The following table gathers 8 point defects in crystals that contain sulfur. For each of them, the change in volume per atom and distance to the site's neighbours were obtained by calculation with CHGNet 0.3.0+D3(BJ) in the chgnet package.

```
crystal,crystal structure,defect,change in volume (%),mean distance to neighbours (Å)
TiSnS4,P-3m1,"P-doped, cell of 24 atoms",-0.718,2.401
Hf5Se8S2,P3m1,4.17% Sb,-0.616,2.968
ZnCd2S3,Imm2,"P-doped, cell of 30 atoms",0.279,2.387
CdS,wurtzite,5.56% Sb,0.808,2.644
ZrHfSe2S2,P3m1,"As-doped, cell of 24 atoms",0.905,2.576
HfS3,P2_1/m,"Te-doped, cell of 32 atoms",1.299,2.908
Sn4Se3S5,P3m1,25% Bi,1.848,2.898
ZnS,P6_3mc,25% Ga,2.753,2.432
```

The change in volume per atom spans a range from -0.718 % for P-doped TiSnS4 up to 2.753 % for ZnS with 25% Ga. In this set of crystals, knowing the change in volume per atom tells us little about the distance to the site's neighbours. The two show no clear connection.